Calculated band gaps are given for 19 crystals that contain oxygen. The calculations were done with PBEsol in SIESTA 5.4.2. A separate method, r2SCAN, was used earlier to relax the structures. The mean atomic mass is fixed by the formula. It is not obtained from the calculations.

| crystal | band gap (eV) | mean atomic mass (u) |
|---|---|---|
| SiO2 (rutile) | 5.391 | 20 |
| NaNbO3 (R-3) | 4.040 | 33 |
| LaYGa2O6 (R32) | 3.753 | 46 |
| ZrO2 (Pca2_1) | 3.719 | 41 |
| NaLiLa2Hf4O12 (P1) | 3.649 | 61 |
| BaHf2SnO6 (P4/mmm) | 3.126 | 71 |
| TaAlO4 (P2_1) | 2.897 | 45 |
| LuTa3O9 (Pnma) | 2.681 | 66 |
| NaTaO3 (R-3c) | 2.599 | 50 |
| LiInSnO4 (Pmc2_1) | 1.928 | 43 |
| NbAlPb2O6 (Pmm2) | 1.560 | 63 |
| Ca2ScNbO6 (P4/mmm) | 1.315 | 31 |
| TiNiO3 (R-3) | 0.752 | 31 |
| MgGeO3 (Cm) | 0.227 | 29 |
| TiTa2NbO8 (Immm) | 0.000 | 53 |
| Ba2YCu3O8 (P4/mmm) | 0.000 | 49 |
| MgIn2O4 (I4/mmm) | 0.000 | 45 |
| ZrO (P-62m) | 0.000 | 54 |
| Co2CuPtO4 (P2/c) | 0.000 | 55 |

For these crystals, the band gap cannot be told from the mean atomic mass. No clear relation is found. Of these crystals, 3 contain sodium. Their mean band gap is 3.429 eV. For the others, it is 1.709 eV.